Table of formation energy and net spin moment per atom for crystals of space group R-3m

Each of the 9 crystals of space group R-3m in this table comes with its formation energy and net spin moment per atom, as calculated with PBE+U in VASP 6.6.1.

| crystal | formation energy (eV/atom) | net moment per atom (μB) |
|---|---|---|
| Gd2Zn2Cu5 | -0.212 | 1.67 |
| Mn3Ni3O8 | -1.581 | 1.21 |
| Na2Cr3NiO8 | -1.913 | 0.57 |
| K3Co2NiF9 | -2.634 | 0.53 |
| Cr3CdAg4O8 | -1.319 | 0.51 |
| K2NaCr3F12 | -3.086 | 0.17 |
| Li4Co3NiO8 | -1.711 | 0.06 |
| GdCo12Si6 | -0.363 | 0.05 |
| NiAg2Se2O6 | -0.979 | 0.00 |

Gd2Zn2Cu5 has the largest net spin moment per atom in the table, at 1.67 μB, and NiAg2Se2O6 the smallest, at 0.00 μB. Whatever the net spin moment per atom, the formation energy seems to go its own way in this table.